The table below lists outward shift of the neighbours, defect formation energy and maximum shift of a host atom for 9 point defects in crystals that contain arsenic. All values are calculated, using MACE-MPA-0 in MACE.

| crystal | crystal structure | defect | mean outward shift of neighbours (Å) | defect formation energy (eV) | max. shift of a host atom (Å) |
|---|---|---|---|---|---|
| AlGaInAs3 | P3m1 | As vacancy (next to 3 Al and 1 In), cell of 23 atoms | -0.335 | 2.7 | 1.02 |
| In2SbAs | R-3m | In vacancy, cell of 27 atoms | -0.290 | 0.6 | 0.75 |
| Al2SbAs | R3m | Al vacancy (next to 1 As and 3 Sb), cell of 27 atoms | -0.330 | 1.7 | 0.40 |
| Al3AsN2 | Imm2 | As-on-Al antisite (4-fold site), cell of 30 atoms | 0.320 | 3.0 | 0.32 |
| AlAs | wurtzite | As vacancy, cell of 35 atoms | -0.305 | 3.6 | 0.31 |
| GaAlAs2 | P3m1 | Al vacancy (site 1 of 4), cell of 47 atoms | -0.203 | 3.5 | 0.22 |
| Fe2As | P4/nmm | As-on-Fe antisite (9-fold site), cell of 24 atoms | 0.056 | 0.8 | 0.17 |
| NaMnAs | P4/nmm | Na vacancy, cell of 23 atoms | -0.043 | 0.8 | 0.12 |
| AlGa2In2As5 | R3m | As-on-Ga antisite (site 2 of 2), cell of 40 atoms | 0.072 | 1.6 | 0.08 |

The In vacancy in In2SbAs has the lowest defect formation energy here, 0.6 eV. At the other end is the As vacancy in AlAs, with 3.6 eV. Sorting by defect formation energy doesn't put the outward shifts of the neighbours in any clear order.